The following values of minimum direct gap, ionisation energy and electron affinity for 6 sheets that contain cadmium are calculated, not measured. The calculations used HSE06@PBE as implemented in GPAW. Before these calculations, the structures had been relaxed using rev-vdW-DF2.

| crystal | form | minimum direct gap (eV) | ionisation energy (eV) | electron affinity (eV) |
|---|---|---|---|---|
| CdH2O2 | 2 layers | 3.6 | 5.7 | 2.081 |
| CdSnCl4 | 2 layers | 4.2 | 7.4 | 3.504 |
| CdPbBr4 | single layer | 4.3 | 7.3 | 3.523 |
| CdSnP2S6 | 2 layers | 2.4 | 6.0 | 3.682 |
| CdPTe3 | 2 layers | 1.3 | 5.4 | 4.207 |
| CdMoTeO6 | single layer | 4.8 | 8.9 | 4.332 |

Crystals with a larger minimum direct gap generally have a higher ionisation energy as well, though not without exception. The tendency does not hold for CdH2O2 and CdSnP2S6. Although CdH2O2 has a larger minimum direct gap (3.6 eV, against 2.4 eV for CdSnP2S6), its ionisation energy of 5.7 eV is lower than the 6.0 eV of CdSnP2S6. The largest minimum direct gap here belongs to CdMoTeO6 (4.8 eV), and the smallest to CdPTe3 (1.3 eV).